# Densities of states near the Fermi level of crystals that contain nitrogen from calculation

We calculated the densities of states near the Fermi level of 18 crystals that contain nitrogen using PBEsol as implemented in Quantum ESPRESSO, and the results are collected in the following table. Prior to these calculations, all structures were relaxed with LDA. The mean atomic mass is not a calculated result but follows directly from the chemical formula.

| crystal | DOS within 0.2 eV of the Fermi level (states/eV per atom) | mean atomic mass (u) |
|---|---|---|
| VN (zinc blende) | 0.932 | 32.47 |
| Cr3MoN2 (Imm2) | 0.720 | 46.66 |
| Ti3MoN2 (Imm2) | 0.651 | 44.59 |
| Zr3MoN2 (Imm2) | 0.546 | 66.27 |
| HfTi2N2O (I4mm) | 0.463 | 53.04 |
| Ti3Nb2N5 (R-3m) | 0.406 | 39.94 |
| TiMoN2 (P6_3/mmc) | 0.402 | 42.96 |
| Zr2Ru3N5 (R-3m) | 0.381 | 55.57 |
| Zr2Ti3N5 (R-3m) | 0.380 | 39.61 |
| MoN (P6_3/mmc) | 0.369 | 54.98 |
| WMoN2 (P6_3/mmc) | 0.336 | 76.95 |
| Hf2Mo2C3N (R3m) | 0.332 | 74.87 |
| NbMoN2 (P6_3/mmc) | 0.311 | 54.22 |
| Zr5CN4 (R-3m) | 0.302 | 52.42 |
| ZrMoN2 (P-3m1) | 0.300 | 53.80 |
| Ta6CN2 (P312) | 0.289 | 125.08 |
| Nb2VN3 (P-6m2) | 0.148 | 46.46 |
| TiAlCN (P4/mmm) | 0.063 | 25.22 |

The highest density of states near the Fermi level in the table is found for VN, at 0.932 states/eV per atom, and the lowest for TiAlCN, at 0.063 states/eV per atom. Comparing the mean atomic mass with the density of states near the Fermi level, we find no clear trend in this table. The 4 crystals that contain carbon have a mean density of states near the Fermi level of 0.246 states/eV per atom, while the remaining ones average 0.453 states/eV per atom. A similar mean atomic mass, 46.66 u for Cr3MoN2 and 46.46 u for Nb2VN3, does not imply a similar density of states near the Fermi level: the values are 0.720 states/eV per atom and 0.148 states/eV per atom.